The table below lists 9 point defects in crystals that contain germanium with their density of states near the Fermi level and defect formation energy. All values were calculated with PBEsol in Quantum ESPRESSO.

```json
[
  {"crystal": "Si2Ge5Sn", "crystal structure": "P3m1", "defect": "Ge-on-Si antisite (site 1 of 2), cell of 32 atoms", "DOS within 0.4 eV of the Fermi level (states/eV per atom)": 0.096, "defect formation energy (eV)": -0.1},
  {"crystal": "Si3Ge3C2", "crystal structure": "R3m", "defect": "Si-on-Ge antisite (next to 4 Si), cell of 32 atoms", "DOS within 0.4 eV of the Fermi level (states/eV per atom)": 0.181, "defect formation energy (eV)": -0.2},
  {"crystal": "Ti4Co7Ge6", "crystal structure": "Im-3m", "defect": "Ti vacancy, cell of 33 atoms", "DOS within 0.4 eV of the Fermi level (states/eV per atom)": 0.629, "defect formation energy (eV)": 2.9},
  {"crystal": "Si4Ge5Sn", "crystal structure": "R3m", "defect": "Si vacancy (site 3 of 4), cell of 29 atoms", "DOS within 0.4 eV of the Fermi level (states/eV per atom)": 0.211, "defect formation energy (eV)": 2.5},
  {"crystal": "Si5GeSnC5", "crystal structure": "P3m1", "defect": "Si vacancy (site 3 of 5), cell of 35 atoms", "DOS within 0.4 eV of the Fermi level (states/eV per atom)": 0.164, "defect formation energy (eV)": 5.0},
  {"crystal": "Si2Ge5C5", "crystal structure": "Pm", "defect": "C-on-Si antisite (3-fold site), cell of 24 atoms", "DOS within 0.4 eV of the Fermi level (states/eV per atom)": 0.138, "defect formation energy (eV)": 3.6},
  {"crystal": "Zr2Ti2Si3Ge", "crystal structure": "Pm", "defect": "Si-on-Ge antisite, cell of 32 atoms", "DOS within 0.4 eV of the Fermi level (states/eV per atom)": 0.406, "defect formation energy (eV)": -0.3},
  {"crystal": "NaLiAu2Ge2", "crystal structure": "Imm2", "defect": "Au vacancy, cell of 23 atoms", "DOS within 0.4 eV of the Fermi level (states/eV per atom)": 0.284, "defect formation energy (eV)": 1.3},
  {"crystal": "Ge", "crystal structure": "Ia-3", "defect": "C interstitial, cell of 33 atoms", "DOS within 0.4 eV of the Fermi level (states/eV per atom)": 0.229, "defect formation energy (eV)": 2.9}
]
```

There is no clear connection between the defect formation energy and the density of states near the Fermi level of these crystals. Of all crystals here, the Ge-on-Si antisite in Si2Ge5Sn comes out with the lowest density of states near the Fermi level, 0.096 states/eV per atom. At the other end is the Ti vacancy in Ti4Co7Ge6, with 0.629 states/eV per atom. If you take only the 6 crystals that contain silicon, the mean density of states near the Fermi level is 0.199 states/eV per atom, compared with 0.381 states/eV per atom for the rest.